For 14 crystals of space group P4/mmm, the volume per atom, elastic constant C33 and elastic constant C11 were calculated with SevenNet-0, using SevenNet, and the results are collected in the following table. Of the quantities listed, only the mean atomic mass is independent of the calculations, since it is fixed by the formula.

| crystal | volume per atom (Å³) | mean atomic mass (u) | C33 (GPa) | C11 (GPa) |
|---|---|---|---|---|
| TiNbN2 | 10.376 | 42.2 | 604.1 | 430.0 |
| Sr2CrHgS4 | 27.510 | 69.5 | 86.1 | 68.8 |
| NbW3 | 16.581 | 161.1 | 335.2 | 366.0 |
| ScAl2GaSb4 | 24.558 | 82.0 | 94.5 | 87.8 |
| Al2NiRu | 12.952 | 53.4 | 266.5 | 271.4 |
| Sr2ZrMnO6 | 13.413 | 41.7 | 271.8 | 261.1 |
| Zr2Hf2C | 19.313 | 110.3 | 226.2 | 256.1 |
| AgHg2N | 25.292 | 130.8 | 72.3 | 1.2 |
| PrLuSn6 | 26.688 | 128.5 | 63.0 | 57.7 |
| Sr2ScTaO6 | 13.659 | 49.7 | 269.0 | 312.4 |
| GaFe6Sn | 13.034 | 65.4 | 200.5 | 207.5 |
| TiNbC2 | 10.883 | 41.2 | 567.4 | 455.2 |
| Ti2CoCu | 13.672 | 54.6 | 136.6 | 124.1 |
| ZrTiCN | 11.505 | 41.3 | 588.0 | 414.1 |

The elastic constant C11 and the elastic constant C33 rise together in most cases, though not in every pair of crystals. Al2NiRu departs from this tendency. Its elastic constant C11 is higher than that of Sr2ZrMnO6 (271.4 GPa against 261.1 GPa), yet its elastic constant C33 is lower (266.5 GPa against 271.8 GPa). Within this set, the highest elastic constant C11 belongs to TiNbC2 (455.2 GPa), while the lowest elastic constant C11 is found for AgHg2N (1.2 GPa).